# Films with (10-10) faces: electron affinity and band gap

For this table we took 10 films with (10-10) faces and ran PBE calculations in GPAW 26.7.0 to get their electron affinity and band gap.

```
crystal	crystal structure	film	electron affinity (eV)	band gap (eV)
HgS(10-10)	P6_3mc	11.0 Å	5.1	0.5
Sn2PbS3(10-10)	P-3m1	7.2 Å	4.4	0.6
GaN(10-10)	wurtzite	11.2 Å	4.2	1.5
Zn3Te2Se(10-10)	–	11 Å, Se at the surface	4.1	1.4
GaAs(10-10)	wurtzite	10.6 Å	4.1	0.9
ZnPbSeS(10-10)	P6_3mc	10.2 Å	4.0	1.3
Zn3TeSe2(10-10)	–	10 Å, Te at the surface	3.8	1.1
ZnTe(10-10)	wurtzite	15.1 Å	3.7	1.5
GaAlN2(10-10)	R-3m	4.3 Å	3.7	0.3
Li3YBi2(10-10)	P-3m1	8.1 Å	3.3	0.3
```

- Of all the crystals, HgS(10-10) had the largest electron affinity, 5.1 eV, and Li3YBi2(10-10) had the smallest electron affinity, 3.3 eV.
- The band gaps and electron affinities in the table did not line up in any clear way.
- Among the 3 crystals that contain sulfur, the average electron affinity was 4.5 eV, against 3.8 eV among all the others.